**The formation energy and transverse speed of sound of crystals that contain sulfur**

For 12 crystals that contain sulfur, the formation energy and transverse speed of sound were calculated with PBE using GPAW, and the results are given in the following table.

```
crystal             formation energy (eV/atom)  transverse speed of sound (km/s)
NaLi4Ag3S4 (P-43m)                       −0.79                               2.1
Li2AlBS4 (I-4)                           −1.03                               3.7
Mg3TeSeS (P3m1)                          −1.16                               2.2
Ag3SI (R3)                               −0.13                               1.2
SrS (rock salt)                          −2.16                               3.0
Ga2Te2S (Cc)                             −0.41                               1.7
Si2SeS3 (C2)                             −0.57                               2.6
NaYS2 (R-3m)                             −1.89                               3.0
HgS (zinc blende)                        −0.19                               1.5
NaAgS (Pnma)                             −0.52                               1.6
WSBr (F-43m)                             −0.63                               2.1
MgZn2Se2S (I-4m2)                        −0.91                               2.4
```

Crystals with a higher formation energy tended to have a lower transverse speed of sound. One exception was Si2SeS3, whose formation energy of −0.57 eV/atom was higher than the −0.79 eV/atom of NaLi4Ag3S4, while its transverse speed of sound, 2.6 km/s, was higher than that of NaLi4Ag3S4, 2.1 km/s. Averaged over the 3 crystals that contain silver, the transverse speed of sound was 1.6 km/s, and over the remaining ones 2.5 km/s.